What follows is a table of 12 mercury interstitials in crystals that contain mercury. The maximum shift of a host atom and defect formation energy in it were calculated at the PBEsol level with VASP 6.6.1.

| crystal | crystal structure | defect | max. shift of a host atom (Å) | defect formation energy (eV) |
|---|---|---|---|---|
| ZnHgTeSe | P3m1 | Hg interstitial, cell of 37 atoms | 0.19 | 1.4 |
| Ba2CuHgO4 | P4/mmm | Hg interstitial, cell of 33 atoms | 0.18 | 1.2 |
| Zn3Hg3TeSe5 | P3m1 | Hg interstitial, cell of 37 atoms | 1.66 | 1.0 |
| Hg4TeSeS2 | P-4m2 | Hg interstitial, cell of 33 atoms | 2.16 | 1.1 |
| Zn4HgAs3 | P4/mmm | Hg interstitial, cell of 33 atoms | 0.18 | 1.8 |
| YHg | CsCl type | Hg interstitial, cell of 33 atoms | 1.35 | 3.4 |
| Mg2Hg | Pnma | Hg interstitial, cell of 25 atoms | 1.41 | 2.2 |
| Zn2CdHg3Te6 | Cm | Hg interstitial, cell of 25 atoms | 0.30 | 0.9 |
| MgHgTe2 | R3m | Hg interstitial, cell of 29 atoms | 0.27 | 0.9 |
| BaHg | CsCl type | Hg interstitial, cell of 33 atoms | 0.64 | 2.2 |
| CdHgS2 | Cm | Hg interstitial, −2.4% biaxial strain in the (10-10) plane, cell of 33 atoms | 0.27 | 1.8 |
| CdHg2Te2Se | P3m1 | Hg interstitial, cell of 25 atoms | 0.34 | 1.3 |

For these crystals, knowing the maximum shift of a host atom doesn't tell you much about the defect formation energy.

For clarity: the defects carry no charge, and the energies assume atoms are exchanged with the pure elements.